### Computed basal-plane Drude plasma energy, density of states near the Fermi level, longitudinal speed of sound and c-axis product of resistivity and mean free path for crystals that contain aluminium

The table reports basal-plane Drude plasma energy, density of states near the Fermi level, longitudinal speed of sound and c-axis product of resistivity and mean free path for 9 crystals that contain aluminium. These values were not measured but calculated, with PBEsol in VASP 6.6.1.

```
crystal   structure  basal-plane Drude plasma energy (eV)  DOS within 0.2 eV of the Fermi level (states/eV per atom)  longitudinal speed of sound (km/s)  c-axis product of resistivity and mean free path (×10⁻¹⁶ Ω m²)
VAlC2          R-3m                                  4.97                                                        0.3                                9.95                                                           16.36
Al3Rh2Ru     P4/mmm                                  5.02                                                        0.3                                6.81                                                           19.07
NbAl2Ru3      P-3m1                                  3.84                                                        0.5                                6.65                                                           17.25
NbAl2        P6/mmm                                  4.64                                                        0.6                                6.64                                                            9.88
AlRu2Mo      P4/mmm                                  4.31                                                        0.6                                6.46                                                            8.15
Ta2Al3Ni       R-3m                                  3.28                                                        0.5                                6.04                                                           14.13
AlCo2Ir      P4/mmm                                  5.74                                                        1.2                                5.85                                                           10.15
Ti3Al2W      P4/mmm                                  3.17                                                        0.7                                5.84                                                           28.24
TaAlCoCu       P4mm                                  5.16                                                        0.6                                5.35                                                           27.43
```

Crystals with a higher density of states near the Fermi level tend to have a lower longitudinal speed of sound. One deviation is seen for NbAl2 compared with Ta2Al3Ni: the density of states near the Fermi level is higher for NbAl2 (0.6 states/eV per atom) than for Ta2Al3Ni (0.5 states/eV per atom), whereas the longitudinal speed of sound of NbAl2 (6.64 km/s) is higher than that of Ta2Al3Ni (6.04 km/s). AlCo2Ir and TaAlCoCu likewise run counter to the trend, since for AlCo2Ir a higher density of states near the Fermi level (1.2 states/eV per atom versus 0.6 states/eV per atom) is accompanied by a higher longitudinal speed of sound (5.85 km/s versus 5.35 km/s). The highest longitudinal speed of sound in the table is found for VAlC2 (9.95 km/s), and the lowest longitudinal speed of sound for TaAlCoCu (5.35 km/s).